## Table of minimum direct gaps for crystals that contain magnesium

Below are the minimum direct gaps of 8 crystals that contain magnesium. None of these numbers are measured. They come from HSE06@PBE calculations done in GPAW. Before these calculations, the structures had been relaxed with a different method, PBEsol. The average atomic mass is just a consequence of the composition, so it is not an output of the calculations.

```
crystal     structure  minimum direct gap (eV)  mean atomic mass (u)
MgGa2O4        spinel                     5.00                 32.54
MgIn4CdO8       F-43m                     2.98                 51.71
Mg2ZnCdS4          Cm                     3.23                 44.33
SrMg2F6         P-3m1                     8.66                 27.80
Mg2Te3O8         C2/c                     4.83                 43.03
Mg2NF        I4_1/amd                     3.57                 20.40
Mg3ZnO4        P4/mmm                     5.27                 25.29
MgPb2TeSe2      P-3m1                     1.22                120.71
```

SrMg2F6 has the largest minimum direct gap, at 8.66 eV, while MgPb2TeSe2 has the smallest, at 1.22 eV. In most cases, a crystal whose minimum direct gap is larger has a mean atomic mass that is lower. The trend does not hold everywhere. MgGa2O4 has a larger minimum direct gap than Mg2NF (5.00 eV vs. 3.57 eV), and still its mean atomic mass (32.54 u) is higher than that of Mg2NF (20.40 u).

These calculations do not show which of the crystals can be made in practice, and some are known only on paper.